The values below were calculated, not measured. They cover band gaps for 13 crystals of space group I-4m2 and were obtained with HSE06+D3(BJ) in VASP. These calculations used structures relaxed previously with PBEsol. The mean atomic mass was not calculated but followed from the formula. The calculations did not settle whether all of these crystals can be made, and some have never been made.

```
crystal      mean atomic mass (u)  band gap (eV)
Hg3SeS2                     124.1           0.21
GaIn2Sb3                    110.8           0.46
In5SbAs2P2                   90.8           0.59
Ga5SbAs2P2                   68.2           1.36
Al2Ga2InAs5                  68.3           1.49
Al5Sb2P3                     47.1           1.61
Al5SbAs2P2                   46.8           1.61
GaIn2P3                      65.4           1.74
Cd3SeS2                      80.1           1.92
La2TeSO                      90.7           2.44
BaSrCu4O4                    54.3           2.88
Zn3SeS2                      56.5           3.06
Mg3SeS2                      36.0           4.02
```

At the top of the range in band gap stood Mg3SeS2 with 4.02 eV, and at the bottom Hg3SeS2 with 0.21 eV. Where the band gap was larger, the mean atomic mass was mostly lower. Against this tendency, La2TeSO had a larger band gap than Al5Sb2P3 (2.44 eV and 1.61 eV) but a higher mean atomic mass (90.7 u and 47.1 u).